This table holds calculated density and volume per atom for 14 crystals of space group P6_3/mmc. The calculations used BLYP and were run in VASP 6.6.1. The mean atomic mass column is derived from the formulas, not from the calculations.

```json
[
  {"crystal": "Na", "mean atomic mass (u)": 23, "density (g/cm³)": 1.0, "volume per atom (Å³)": 37.3},
  {"crystal": "Rb", "mean atomic mass (u)": 85, "density (g/cm³)": 1.5, "volume per atom (Å³)": 95.6},
  {"crystal": "Ca", "mean atomic mass (u)": 40, "density (g/cm³)": 1.6, "volume per atom (Å³)": 42.8},
  {"crystal": "Sr", "mean atomic mass (u)": 88, "density (g/cm³)": 2.6, "volume per atom (Å³)": 56.5},
  {"crystal": "Na3Bi", "mean atomic mass (u)": 69, "density (g/cm³)": 3.6, "volume per atom (Å³)": 32.5},
  {"crystal": "Ti", "mean atomic mass (u)": 48, "density (g/cm³)": 4.4, "volume per atom (Å³)": 17.9},
  {"crystal": "Sn", "mean atomic mass (u)": 119, "density (g/cm³)": 6.4, "volume per atom (Å³)": 30.8},
  {"crystal": "Mn", "mean atomic mass (u)": 55, "density (g/cm³)": 8.2, "volume per atom (Å³)": 11.1},
  {"crystal": "Ni", "mean atomic mass (u)": 59, "density (g/cm³)": 8.5, "volume per atom (Å³)": 11.4},
  {"crystal": "Ag", "mean atomic mass (u)": 108, "density (g/cm³)": 9.3, "volume per atom (Å³)": 19.3},
  {"crystal": "Rh", "mean atomic mass (u)": 103, "density (g/cm³)": 11.5, "volume per atom (Å³)": 14.9},
  {"crystal": "Hf", "mean atomic mass (u)": 178, "density (g/cm³)": 12.7, "volume per atom (Å³)": 23.2},
  {"crystal": "Pt", "mean atomic mass (u)": 195, "density (g/cm³)": 19.6, "volume per atom (Å³)": 16.6},
  {"crystal": "Ir", "mean atomic mass (u)": 192, "density (g/cm³)": 20.7, "volume per atom (Å³)": 15.4}
]
```

In this set, Rb has the largest volume per atom and Mn the smallest volume per atom, with values of 95.6 Å³ and 11.1 Å³. The density and the volume per atom tend to move in opposite directions in this set.

An exception to this is Hf. Its density (12.7 g/cm³) is higher than that of Mn (8.2 g/cm³), yet its volume per atom (23.2 Å³) is larger than the 11.1 Å³ of Mn. The mean atomic mass of Hf is 178 u, while that of Mn is 55 u. This difference is why Hf is denser despite its larger volume per atom, because density is mean atomic mass divided by volume per atom.